**Table of Fermi velocity and density of states near the Fermi level for crystals that contain tantalum**

For 11 crystals that contain tantalum we calculated the Fermi velocity and density of states near the Fermi level with PBEsol in Elk 10.4.9, and the results are gathered in the table below. These calculations start from structures that had already been relaxed with PBE. Unlike the other columns, the mean atomic mass comes straight from the formula rather than from the calculations.

```
crystal    structure  mean atomic mass (u)  mean Fermi velocity (×10⁵ m/s)  DOS within 0.2 eV of the Fermi level (states/eV per atom)
TaB2          P6/mmm                  67.5                           8.613                                                        0.3
TaSi            Cmmm                 104.5                           8.020                                                        0.4
HfTaC2        P4/mmm                  95.9                           7.803                                                        0.3
TaC      zinc blende                  96.5                           6.812                                                        0.4
TaWGe2        P4/mmm                 127.5                           4.724                                                        0.8
TaNbCN          P3m1                  75.0                           4.562                                                        0.4
TaAlRu2       P4/mmm                 102.5                           4.553                                                        0.2
TaAl2Ni        I-4m2                  73.4                           3.208                                                        0.8
TaAgRu2      Heusler                 122.7                           2.880                                                        1.4
ZrTaC           P3m1                  94.7                           2.753                                                        1.0
TiTaC           P3m1                  80.3                           2.596                                                        1.0
```

Of all the crystals in the table, TaB2 has the highest Fermi velocity at 8.613 ×10⁵ m/s, while TiTaC has the lowest at 2.596 ×10⁵ m/s. Crystals with a higher Fermi velocity mostly have a lower density of states near the Fermi level, although the trend is not strict. The tendency does not hold for TaSi and TaAlRu2. Although the Fermi velocity of TaSi is higher (8.020 ×10⁵ m/s against 4.553 ×10⁵ m/s), its density of states near the Fermi level is higher than that of TaAlRu2 (0.4 states/eV per atom against 0.2 states/eV per atom).